Below are the mean nearest-neighbour distance and minimum direct gap of 10 crystals of three elements. All values come from rev-vdW-DF2 calculations run in VASP 6.6.1.

```
crystal   structure  mean nearest-neighbour distance (Å)  minimum direct gap (eV)
GeSb2Te4       R-3m                                3.008                      0.3
SbTeCl       P6_3mc                                2.947                      0.9
PbSnS2         P3m1                                2.788                      0.9
HfGeTe4      Cmc2_1                                2.758                      0.3
MgSnSe2        P4mm                                2.686                      0.5
Mo2SeS3          Cm                                2.429                      1.5
CdSnF4         R-3m                                2.378                      3.2
SrSn3O4          Cm                                2.178                      0.9
MgSnO2         Aem2                                2.063                      1.8
MgZrO3         P4mm                                2.019                      2.6
```

Crystals with a larger mean nearest-neighbour distance mostly have a smaller minimum direct gap. The tendency does not hold for SbTeCl and HfGeTe4. Although the mean nearest-neighbour distance of SbTeCl, 2.947 Å, is larger than that of HfGeTe4, 2.758 Å, its minimum direct gap of 0.9 eV is larger than the 0.3 eV of HfGeTe4. Another case runs against the trend: PbSnS2 has a larger mean nearest-neighbour distance than MgSnSe2 (2.788 Å and 2.686 Å), but the minimum direct gap of PbSnS2 is larger, with 0.9 eV against 0.5 eV. At 3.008 Å, the mean nearest-neighbour distance of GeSb2Te4 is the largest in the table. The smallest is that of MgZrO3, at 2.019 Å.